What follows is a table of density of states near the Fermi level, volume per atom and formation energy for 8 crystals that contain lead, all of it calculated with PBEsol in VASP 6.6.1.

| crystal | DOS within 0.2 eV of the Fermi level (states/eV per atom) | volume per atom (Å³) | formation energy (eV/atom) |
|---|---|---|---|
| VMnPb2O6 (Pmm2) | 0.2 | 11.88 | −1.766 |
| HgSn2Pb2Te5 (P4mm) | 0.3 | 30.43 | −0.145 |
| InPt5Pb (P4/mmm) | 0.5 | 17.80 | −0.189 |
| Nb2PbS (Imm2) | 0.7 | 18.95 | −0.301 |
| PbC (R-3m) | 0.3 | 20.85 | 0.997 |
| Be3PbSe2S2 (R3m) | 0.2 | 18.95 | −0.678 |
| TaNbPb2O6 (P4/mmm) | 0.4 | 13.19 | −2.129 |
| Li6ScPb (R-3m) | 0.8 | 19.15 | −0.029 |

The largest volume per atom in the table belongs to HgSn2Pb2Te5, at 30.43 Å³, and the smallest to VMnPb2O6, at 11.88 Å³. I see a general tendency for the volume per atom to be larger when the formation energy is higher. It is a tendency, not a law. The rule does not hold for InPt5Pb compared with Be3PbSe2S2. Its formation energy is higher (−0.189 eV/atom versus −0.678 eV/atom), but its volume per atom is smaller (17.80 Å³ versus 18.95 Å³).